Table of net spin moment per atom, density and mean nearest-neighbour distance for crystals of space group I4/mmm

We now look at 7 crystals of space group I4/mmm. Their net spin moment per atom, density and mean nearest-neighbour distance, as given below, come from optB86b-vdW calculations carried out in VASP 6.6.1. The mean atomic mass is not a calculated result. It follows directly from the chemical formula.

| crystal | net moment per atom (μB) | density (g/cm³) | mean atomic mass (u) | mean nearest-neighbour distance (Å) |
|---|---|---|---|---|
| FeN | 0.0 | 7.029 | 35 | 2.0192 |
| CrN | 0.0 | 6.292 | 33 | 2.0495 |
| AlFe2W | 0.0 | 10.820 | 81 | 2.5242 |
| AlFe2Mo | 0.0 | 7.870 | 59 | 2.5243 |
| Mn3Al | 0.3 | 6.581 | 48 | 2.5408 |
| MnCo5Pt2 | 1.5 | 12.657 | 92 | 2.5721 |
| MnAu2 | 1.3 | 15.146 | 150 | 2.7557 |

The mean nearest-neighbour distance ranges from 2.0192 Å for FeN up to 2.7557 Å for MnAu2. Crystals with a larger net spin moment per atom mostly have a larger mean nearest-neighbour distance as well, although this is a tendency rather than a strict rule. An exception appears with MnCo5Pt2 and MnAu2. The mean nearest-neighbour distance of MnCo5Pt2 is smaller (2.5721 Å, against 2.7557 Å for MnAu2), even though MnCo5Pt2 has the larger net spin moment per atom (1.5 μB, against 1.3 μB).